# Computed longitudinal speed of sound and formation energy for a set of crystals that contain aluminium

Listed below are 11 crystals that contain aluminium, each with its longitudinal speed of sound and formation energy as calculated with revPBE in SIESTA.

```json
[
  {"crystal": "Al2NiCu", "structure": "P4/mmm", "longitudinal speed of sound (km/s)": 6.171, "formation energy (eV/atom)": -0.458},
  {"crystal": "Al3P2N", "structure": "P3m1", "longitudinal speed of sound (km/s)": 7.972, "formation energy (eV/atom)": -0.613},
  {"crystal": "Al3SbAs2", "structure": "Imm2", "longitudinal speed of sound (km/s)": 5.338, "formation energy (eV/atom)": -0.388},
  {"crystal": "AlRu", "structure": "CsCl type", "longitudinal speed of sound (km/s)": 6.587, "formation energy (eV/atom)": -0.666},
  {"crystal": "YAlN2", "structure": "P3m1", "longitudinal speed of sound (km/s)": 6.773, "formation energy (eV/atom)": -1.277},
  {"crystal": "Al3Sb2As", "structure": "Imm2", "longitudinal speed of sound (km/s)": 4.965, "formation energy (eV/atom)": -0.295},
  {"crystal": "InAlN2", "structure": "P-4m2", "longitudinal speed of sound (km/s)": 6.705, "formation energy (eV/atom)": -0.570},
  {"crystal": "Al3As2P", "structure": "P3m1", "longitudinal speed of sound (km/s)": 6.362, "formation energy (eV/atom)": -0.554},
  {"crystal": "LaMgAlAu", "structure": "F-43m", "longitudinal speed of sound (km/s)": 3.452, "formation energy (eV/atom)": -0.471},
  {"crystal": "AlNi", "structure": "CsCl type", "longitudinal speed of sound (km/s)": 6.459, "formation energy (eV/atom)": -0.664},
  {"crystal": "AlMoN2", "structure": "P-3m1", "longitudinal speed of sound (km/s)": 9.024, "formation energy (eV/atom)": -0.715}
]
```

At the top of the range in longitudinal speed of sound stands AlMoN2 with 9.024 km/s, while LaMgAlAu, with 3.452 km/s, sits at the bottom. Crystals with a higher longitudinal speed of sound mostly have a lower formation energy.

An exception appears with Al3P2N and AlRu. Although Al3P2N has the higher longitudinal speed of sound (7.972 km/s against 6.587 km/s), its formation energy of −0.613 eV/atom is higher than the −0.666 eV/atom of AlRu. A further exception is found for Al3SbAs2 and LaMgAlAu. Al3SbAs2 has the higher longitudinal speed of sound (5.338 km/s against 3.452 km/s), yet its formation energy of −0.388 eV/atom is higher than the −0.471 eV/atom of LaMgAlAu. Splitting the table, the 4 crystals that contain nitrogen average 7.619 km/s in longitudinal speed of sound, and the rest 5.619 km/s.